### Calculated formation energy and mean nearest-neighbour distance of crystals that contain zirconium

The following values are calculated, not measured: formation energy and mean nearest-neighbour distance for 18 crystals that contain zirconium, obtained with PBE in GPAW. Unlike the other columns, the mean atomic mass is taken from the formula rather than from any calculation.

| crystal | mean atomic mass (u) | formation energy (eV/atom) | mean nearest-neighbour distance (Å) |
|---|---|---|---|
| CsZrCl3 (P6_3/mmc) | 66.1 | -1.7368 | 2.851 |
| NaLaZr2O6 (P4/mmm) | 44.0 | -3.1589 | 2.223 |
| Zr6Sn2B (P-62m) | 88.4 | -0.4940 | 2.793 |
| ZrSnO4 (P-4m2) | 45.7 | -2.4488 | 2.049 |
| ZrHfO4 (P-4m2) | 55.6 | -3.4161 | 2.077 |
| ZrTiW2Si4 (Pmm2) | 77.4 | -0.2468 | 2.603 |
| ZrTiS4 (P-4m2) | 44.6 | -1.1418 | 2.490 |
| Zr4H5 (P-42m) | 41.1 | -0.4754 | 2.053 |
| ZrPd6Mo (Pmm2) | 103.2 | -0.4245 | 2.739 |
| ZrSi7C8 (Pm) | 24.0 | -0.1276 | 1.911 |
| ZrHf2TiCu4Si8 (I4mm) | 60.9 | -0.4660 | 2.534 |
| ZrHfSi2 (Cmmm) | 81.5 | -0.5135 | 2.728 |
| ZrPd2PtGe2 (P2/m) | 107.4 | -0.5100 | 2.644 |
| ZrWS2 (Pmm2) | 84.8 | -0.7641 | 2.532 |
| ZrHfTi2Ge4 (Pmm2) | 82.0 | -0.4884 | 2.665 |
| CaZr2PbO6 (P4/mmm) | 52.6 | -2.7933 | 2.236 |
| Zr4GaIn (P-6m2) | 91.6 | -0.3404 | 2.885 |
| SrZr2PbO6 (Amm2) | 57.3 | -2.8742 | 2.135 |

On the whole, the mean nearest-neighbour distance follows the mean atomic mass: where the mean atomic mass is higher, the mean nearest-neighbour distance is usually larger too. This does not hold for ZrPd2PtGe2 and CsZrCl3. Although the mean atomic mass of ZrPd2PtGe2 is higher (107.4 u compared with 66.1 u), its mean nearest-neighbour distance is smaller (2.644 Å compared with 2.851 Å). The mean nearest-neighbour distance ranges from 1.911 Å for ZrSi7C8 to 2.885 Å for Zr4GaIn.